For 13 crystals of two elements we computed the maximum zone-centre phonon frequency without LO shift, elastic constant C33 and elastic constant C11 with MACE-MPA-0 in MACE, and the results are collected in the table.

```
crystal,"max. phonon at Γ, no LO shift (cm⁻¹)",C33 (GPa),C11 (GPa)
GaSb (wurtzite),202.7,103.66,86
PtMo2 (R32),132.3,434.27,360
NbP (WC type),259.8,418.96,304
Si4Pb (I-4m2),398.4,92.34,102
PtBi (NiAs type),139.1,188.86,127
SrSi2 (I4/mmm),492.0,142.71,52
CrAl5 (P6_322),300.6,157.54,153
VO2 (rutile),704.3,344.71,273
Ba2Mg (I4/mcm),129.2,11.54,15
Co3Cu (P-6m2),244.8,333.53,296
AlCu (NiAs type),266.6,238.52,175
Si7Ge3 (R3m),416.0,165.38,156
Pd5Sn (R32),188.6,237.38,204
```

If you compare two crystals from the table, the one with the higher elastic constant C33 usually also has the higher elastic constant C11. An example that breaks the trend is SrSi2, which has a higher elastic constant C33 than Si4Pb (142.71 GPa and 92.34 GPa) but an elastic constant C11 that is lower (52 GPa and 102 GPa). If we split the table into the 3 crystals that contain silicon and the rest, the mean elastic constant C33 comes out at 133.48 GPa and 246.90 GPa respectively.